### Calculated maximum atomic spin moment and mean nearest-neighbour distance for crystals that contain manganese

This table holds calculated maximum atomic spin moment and mean nearest-neighbour distance for 12 crystals that contain manganese. The method was PBEsol, run in VASP. One column is different: the mean atomic mass is taken from the formula, not from the calculations.

\begin{tabular}{lrrrr}
\hline
crystal & structure & mean atomic mass (u) & max. spin moment of an atom (μB) & mean nearest-neighbour distance (Å) \\
\hline
HfVMn2 & Heusler & 84.83 & 0.49 & 2.580 \\
Mn2Al4CoAu & Pmmm & 59.21 & 2.28 & 2.548 \\
VMn3Cu2O8 & R-3m & 33.63 & 2.52 & 1.942 \\
MnFe2Co4Ni5 & Pmmm & 57.99 & 2.69 & 2.449 \\
MnWSeS & P3m1 & 87.45 & 3.19 & 2.446 \\
MnCuAs & Pmm2 & 64.47 & 3.22 & 2.442 \\
MnCuO2 & P-1 & 37.62 & 3.47 & 1.845 \\
MnCoPd2 & Pmmm & 81.68 & 3.55 & 2.628 \\
MnAu5 & Cmmm & 173.30 & 3.99 & 2.822 \\
TiMn2BiO6 & R3 & 46.27 & 4.18 & 1.983 \\
MnCd2Te2Se & Imm2 & 102.32 & 4.25 & 2.671 \\
MnInF4 & P-43m & 40.96 & 4.26 & 1.979 \\
\hline
\end{tabular}

These crystals show no clear relation between maximum atomic spin moment and mean atomic mass. A near match in maximum atomic spin moment (4.25 μB for MnCd2Te2Se, 4.26 μB for MnInF4) does not mean a near match in mean atomic mass. Here it is 102.32 u against 40.96 u. Of all the crystals here, MnInF4 has the largest maximum atomic spin moment: 4.26 μB. At the other end sits HfVMn2, with 0.49 μB.